Calculated volume per atom and formation energy of crystals of space group R3m that contain selenium

Here you find 14 crystals of space group R3m that contain selenium with their volume per atom and formation energy, all calculated with HSE06 using VASP.

```
crystal	volume per atom (Å³)	formation energy (eV/atom)
Zn3Be2Se4S	20.057	-0.8513
MgZn3Se2S2	22.209	-1.0461
ZnAlAsSe	22.939	-0.7515
Zn2Cd2SeS3	23.495	-0.8034
Mg2Zn3Se4S	23.637	-1.1025
Zn3Cd2Se4S	24.703	-0.8097
AlCdAsSe	25.450	-0.6776
MgHg3Se2S2	26.903	-0.5602
Ga4CdSb4Se	28.913	-0.3429
GaHgSbSe	29.120	-0.3255
AlHgSbSe	29.274	-0.3871
ZnHg2PbSe4	30.030	-0.4313
NbAu3Te3Se	30.485	-0.3807
AgBiSe2	31.176	-0.2206
```

- No crystal in the table has a formation energy above that of AgBiSe2 (-0.2206 eV/atom) or below that of Mg2Zn3Se4S (-1.1025 eV/atom).
- On the whole, volume per atom rises with formation energy in this table, though not in every case.
- Not every pair fits. The volume per atom of Ga4CdSb4Se is smaller than that of ZnHg2PbSe4 (28.913 Å³ against 30.030 Å³), although the formation energy of Ga4CdSb4Se is higher (-0.3429 eV/atom against -0.4313 eV/atom).
- If I take only the 6 crystals that contain sulfur, the mean formation energy is -0.8622 eV/atom. Without them it is -0.4396 eV/atom.